I used SIESTA with vdW-DF-cx to calculate the minimum optical phonon frequency and band gap of the 14 crystals that contain aluminium in this table. The mean atomic mass needs no calculation beyond the formula itself.

| crystal | structure | mean atomic mass (u) | min. optical phonon at Γ (cm⁻¹) | band gap (eV) |
|---|---|---|---|---|
| InAlSb2 | R3m | 96 | 36.7 | 0.339 |
| AlInSbAs | Pmm2 | 85 | 53.0 | 0.198 |
| AlIn2As3 | P-3m1 | 80 | 53.3 | 0.000 |
| Al3SbAs2 | I-4m2 | 59 | 68.8 | 1.196 |
| LiZrAlPd | F-43m | 58 | 190.3 | 0.792 |
| AlAgPCl | R3m | 50 | -73.2 | 0.000 |
| AlIn2N3 | P-3m1 | 50 | 114.1 | 0.975 |
| KAl2TlCl8 | Cmmm | 48 | -68.7 | 3.723 |
| AlCu | P4/mmm | 45 | 231.3 | 0.000 |
| ScAlIn2N4 | Cmmm | 45 | 117.0 | 0.898 |
| Al3As2P | I-4m2 | 44 | 88.0 | 1.484 |
| AlInO3 | R-3c | 38 | -116.0 | 1.992 |
| AlAsPN | P-6m2 | 37 | -255.6 | 0.000 |
| Al2PN | R3m | 25 | 146.3 | 0.000 |

I see no clear relation between minimum optical phonon frequency and band gap in this table. AlCu has the highest minimum optical phonon frequency in the table, 231.3 cm⁻¹, and AlAsPN has the lowest minimum optical phonon frequency, -255.6 cm⁻¹.

A negative entry in the phonon column marks an imaginary frequency. I take that as a sign that this form of the structure is not stable.